### Change in volume per atom and distance to the site's neighbours of point defects in crystals that contain tantalum: calculated values

The table lists the change in volume per atom and distance to the site's neighbours of 13 point defects in crystals that contain tantalum, calculated with r2SCAN in the unnamed code.

\begin{tabular}{lrrrr}
\hline
crystal & crystal structure & defect & change in volume (\%) & mean distance to neighbours (Å) \\
\hline
TaCo3 & Cu3Au type & Zr-doped, cell of 32 atoms & 0.8 & 2.59 \\
TaSiC2 & P3m1 & In-doped, cell of 32 atoms & 2.8 & 2.18 \\
TaNbO5 & Pm & H-doped, cell of 28 atoms & -0.5 & 1.96 \\
TaMoN2 & P-3m1 & 12.5\% P & 6.8 & 2.36 \\
TaNb4N5 & P-6m2 & W-doped, cell of 40 atoms & -0.3 & 2.20 \\
Hf2Ta3NbC6 & Pm & F-doped, cell of 24 atoms & 1.3 & 2.44 \\
TiTaW2 & P2/m & 6.25\% Bi & 1.6 & 3.04 \\
TiTa3C4 & Pmmm & Sc-doped, cell of 32 atoms & 0.4 & 2.26 \\
TaGe2 & P6\_222 & Sb-doped, cell of 27 atoms & 1.8 & 2.86 \\
TaCr2 & cubic Laves & Mo-doped, cell of 24 atoms & 1.6 & 2.50 \\
LiTaO3 & R3c & Sc-doped, cell of 40 atoms & 2.5 & 2.14 \\
TaAl3 & I4/mmm & V-doped, cell of 36 atoms & -0.8 & 2.78 \\
TaGaO4 & P2/c & 6.25\% S & 4.7 & 2.30 \\
\hline
\end{tabular}

The extremes of change in volume per atom are 6.8 % for TaMoN2 with 12.5% P and -0.8 % for V-doped TaAl3. No clear relation between the change in volume per atom and the distance to the site's neighbours is apparent in these data. The 3 crystals that contain niobium have a mean change in volume per atom of 0.2 %. The others average 2.2 %.